### Crystals that contain oxygen: minimum direct gaps

For 8 crystals that contain oxygen, the minimum direct gaps were calculated with revPBE using SIESTA. The results are given below. Structural relaxation preceded these calculations and was carried out with r2SCAN. The mean atomic mass in the table is taken from the chemical formula, not from the calculations.

| crystal | minimum direct gap (eV) | mean atomic mass (u) |
|---|---|---|
| LaZrNO2 (Pmma) | 1.42 | 55 |
| KScSn2O6 (Amm2) | 2.01 | 42 |
| SrTi2PbO6 (I4mm) | 2.03 | 49 |
| Sr3ZrHfTiO9 (Amm2) | 2.91 | 48 |
| KScTi2O6 (Amm2) | 3.00 | 28 |
| ScInO3 (R32) | 3.25 | 42 |
| Mg4HfSiO8 (C2/m) | 3.55 | 31 |
| KScZr2O6 (Amm2) | 3.67 | 36 |

The minimum direct gap ranges from 1.42 eV for LaZrNO2 to 3.67 eV for KScZr2O6. Crystals with a higher mean atomic mass tend to have a smaller minimum direct gap. KScZr2O6 and KScTi2O6 run against this tendency: KScZr2O6 has the higher mean atomic mass (36 u against 28 u), yet its minimum direct gap is larger (3.67 eV against 3.00 eV).